For 8 crystals of space group P-3m1 that contain thallium, band gap, formation energy and volume per atom as calculated with r2SCAN using VASP. Unlike the other columns, mean atomic mass follows directly from the formula.

| crystal | band gap (eV) | formation energy (eV/atom) | volume per atom (Å³) | mean atomic mass (u) |
|---|---|---|---|---|
| La3ZnTl2 | 0.000 | -0.463 | 30.1 | 148.48 |
| ScTlCu2O4 | 0.000 | -1.631 | 14.0 | 55.05 |
| KTlI2 | 3.422 | -1.330 | 44.5 | 124.32 |
| KTlBr2 | 3.714 | -1.550 | 36.8 | 100.82 |
| GaTlAg2O4 | 0.000 | -0.929 | 14.0 | 69.23 |
| KTlCl2 | 4.183 | -1.668 | 32.1 | 78.59 |
| TiTl2F6 | 4.032 | -3.010 | 16.0 | 63.40 |
| La3Zn2Tl | 0.000 | -0.389 | 28.3 | 125.31 |

Mostly, a crystal with a higher formation energy has a smaller band gap. Against the trend, KTlI2 has a higher formation energy than ScTlCu2O4, -1.330 eV/atom against -1.631 eV/atom, while its band gap of 3.422 eV is larger than the 0.000 eV of ScTlCu2O4. Band gap falls steadily along KTlCl2 4.183 eV, KTlBr2 3.714 eV, KTlI2 3.422 eV, where one element moves down its group. 3 crystals contain potassium. Their mean band gap is 3.773 eV, that of the others 0.806 eV.